The table lists elastic constant C44 and longitudinal speed of sound for 14 crystals that contain cadmium. All values were calculated with SevenNet-l3i5+D3(BJ) in SevenNet.

```
crystal,structure,C44 (GPa),longitudinal speed of sound (km/s)
MgCdGe2O6,R3,52.5,6.59
MgCdSn2O6,R3,47.6,5.85
MgHf2CdO6,R3,46.9,5.26
Al6Cd4SO12,I-43m,36.4,6.03
ScInCdO4,R3m,26.2,5.69
LiCd5O3F5,R3m,17.8,4.16
Cs2CdS2O6,R-3m,15.4,3.46
KCdHCO3,P-6m2,13.3,4.52
ZnCdSe2,R3m,12.2,3.67
CdAg2GeSe4,I-42m,11.6,3.36
CdS,P6_3mc,10.7,3.97
Cd3Hg3Se5S,P3m1,9.6,3.14
HgCdSe2,P6_3mc,9.3,3.07
Cs3CdCl5,I4/mcm,9.2,2.45
```

Where the elastic constant C44 is higher, the longitudinal speed of sound is usually higher as well. The trend is not followed by Cs2CdS2O6 and CdS. The elastic constant C44 of Cs2CdS2O6 is higher (15.4 GPa, against 10.7 GPa for CdS), while the longitudinal speed of sound of Cs2CdS2O6, at 3.46 km/s, is lower than the 3.97 km/s of CdS.